**Density and mean nearest-neighbour distance of crystals that contain magnesium**

This memo covers 9 crystals that contain magnesium. For each one the table gives the density and mean nearest-neighbour distance, calculated with PBE+D3 in GPAW 26.7.0.

```
crystal          structure  density (g/cm³)  mean nearest-neighbour distance (Å)
MgO            zinc blende              2.8                                1.987
MgF2                rutile              3.1                                2.000
MgF2                  R-3m              3.0                                2.026
KMgF3     cubic perovskite              3.0                                2.187
MgZnSe2             P6_3mc              4.2                                2.481
MgZnSbI               P3m1              4.1                                2.685
Mg3ZnSe4            P4/mmm              4.7                                2.686
Mg2Ge         antifluorite              3.2                                2.745
Mg2Sn         antifluorite              3.6                                2.915
```

No crystal in the table exceeds Mg3ZnSe4 in density (4.7 g/cm³), and none falls below MgO (2.8 g/cm³). In general, a larger mean nearest-neighbour distance goes with a higher density in this set, with some exceptions.

An example against the trend: Mg2Ge has a larger mean nearest-neighbour distance than MgZnSe2, 2.745 Å compared with 2.481 Å, and still a lower density, 3.2 g/cm³ compared with 4.2 g/cm³. Taking only the 3 crystals that contain zinc, I get a mean density of 4.3 g/cm³, compared with 3.1 g/cm³ for all other entries.